The table below lists the band gaps of 8 crystals of space group R3m, as calculated with LDA in CP2K 2026.2. Before the present calculations, all structures were relaxed with PBEsol. The mean atomic mass follows from the formula and is therefore not a calculated result. It is usual for LDA to give band gaps that are smaller than those measured. Calculations of this kind do not show whether all of these crystals can be made, and some of them exist only on paper.

| crystal | mean atomic mass (u) | band gap (eV) |
|---|---|---|
| Al2In2BAs5 | 66.90 | 0.000 |
| Ca3BiPO8 | 37.55 | 1.527 |
| Si5Ge2C3 | 32.17 | 0.000 |
| TiSi3O8 | 21.68 | 4.160 |
| Pb5TeSeS3 | 133.88 | 0.263 |
| Zn5TeSe2S2 | 67.66 | 0.226 |
| Al4As2PN | 37.84 | 0.000 |
| VMo2Si2N5 | 36.90 | 0.000 |

For this set, the band gap and the mean atomic mass appear to be unrelated.